Calculated values of surface energy, electron affinity, band gap and ionisation energy for 12 films with (001) faces follow. All runs used PBEsol in Quantum ESPRESSO.

```
crystal      crystal structure    film  surface energy (J/m²)  electron affinity (eV)  band gap (eV)  ionisation energy (eV)
CO2(001)              P4_12_12   7.0 Å                  -0.45                   3.722            5.4                     9.1
ZrTiO4(001)               P2/c  10.2 Å                   1.10                   3.825            2.3                     6.2
SiO2(001)             P4_12_12  10.6 Å                   2.04                   4.354            3.7                     8.1
GeSnO4(001)            P-42_1m   6.1 Å                   1.18                   6.545            1.4                     7.9
TiGeO4(001)             P2_1/c   9.8 Å                   1.15                   4.816            2.0                     6.8
CrO2(001)             P4_2/mnm   5.8 Å                   1.42                   5.601            0.5                     6.1
CaMgO4(001)             P2_1/c   5.2 Å                   0.70                   1.544            3.1                     4.7
ZnO(001)             rock salt   8.5 Å                   0.75                   4.379            0.8                     5.2
CsReO4(001)           I4_1/amd  14.7 Å                   0.12                   3.217            4.2                     7.4
BaWO4(001)              I4_1/a   6.3 Å                   0.37                   2.109            4.7                     6.8
NaBH4(001)            P4_2/nmc   5.8 Å                   0.16                   0.958            5.8                     6.8
YVO4(001)               I4_1/a   8.3 Å                   0.77                   4.497            2.8                     7.3
```

Electron affinity and band gap mostly move in opposite directions here. Compare CO2(001) and CaMgO4(001): the electron affinity is 3.722 eV against 1.544 eV, the band gap 5.4 eV against 3.1 eV, so CO2(001) combines a larger electron affinity with a band gap that is larger.

The band gap of SiO2(001) is 3.7 eV, that of ZnO(001) 0.8 eV, although their electron affinity is nearly the same (4.354 eV against 4.379 eV). The band gap is largest for NaBH4(001) (5.8 eV) and smallest for CrO2(001) (0.5 eV).